The table lists the calculated effective hole mass, density, minimum direct gap and volume per atom of 8 crystals of four elements. All values were obtained with PBE+D3 in SIESTA 5.4.2.

```json
[
  {"crystal": "BaCaBr2F2 (R3m)", "hole mass (mₑ)": 1.792, "density (g/cm³)": 4.06, "minimum direct gap (eV)": 5.0, "volume per atom (Å³)": 25.579},
  {"crystal": "Al8Te3Se3S2 (Pm)", "hole mass (mₑ)": 0.331, "density (g/cm³)": 3.43, "minimum direct gap (eV)": 1.0, "volume per atom (Å³)": 27.200},
  {"crystal": "Al4SbAsP2 (Cm)", "hole mass (mₑ)": 0.253, "density (g/cm³)": 3.23, "minimum direct gap (eV)": 0.9, "volume per atom (Å³)": 23.570},
  {"crystal": "Cd6TeSeS4 (R3)", "hole mass (mₑ)": 0.296, "density (g/cm³)": 5.11, "minimum direct gap (eV)": 0.9, "volume per atom (Å³)": 27.319},
  {"crystal": "K2SnPbBr6 (P4/mmm)", "hole mass (mₑ)": 0.088, "density (g/cm³)": 3.66, "minimum direct gap (eV)": 0.9, "volume per atom (Å³)": 40.079},
  {"crystal": "Al2BAsP2 (I-4m2)", "hole mass (mₑ)": 0.296, "density (g/cm³)": 3.05, "minimum direct gap (eV)": 0.8, "volume per atom (Å³)": 18.324},
  {"crystal": "Zn3Cd4Te6Se (Cm)", "hole mass (mₑ)": 0.182, "density (g/cm³)": 5.62, "minimum direct gap (eV)": 0.8, "volume per atom (Å³)": 31.468},
  {"crystal": "MgHgTeSe (R3m)", "hole mass (mₑ)": 0.147, "density (g/cm³)": 5.93, "minimum direct gap (eV)": 0.5, "volume per atom (Å³)": 30.193}
]
```

The effective hole mass is largest for BaCaBr2F2 (1.792 mₑ) and smallest for K2SnPbBr6 (0.088 mₑ). The volumes per atom and effective hole masses in the table are broadly anticorrelated: crystals with a larger volume per atom mostly show a smaller effective hole mass.

This trend is not followed by BaCaBr2F2 and Al2BAsP2. For BaCaBr2F2, the volume per atom is 25.579 Å³ and the effective hole mass is 1.792 mₑ, while for Al2BAsP2 they are 18.324 Å³ and 0.296 mₑ. Thus the volume per atom of BaCaBr2F2 is larger, but its effective hole mass is larger. Al8Te3Se3S2 and Al4SbAsP2 constitute a further exception. The volume per atom of Al8Te3Se3S2 (27.200 Å³) is larger than that of Al4SbAsP2 (23.570 Å³), but its effective hole mass (0.331 mₑ) is larger than that of Al4SbAsP2 (0.253 mₑ).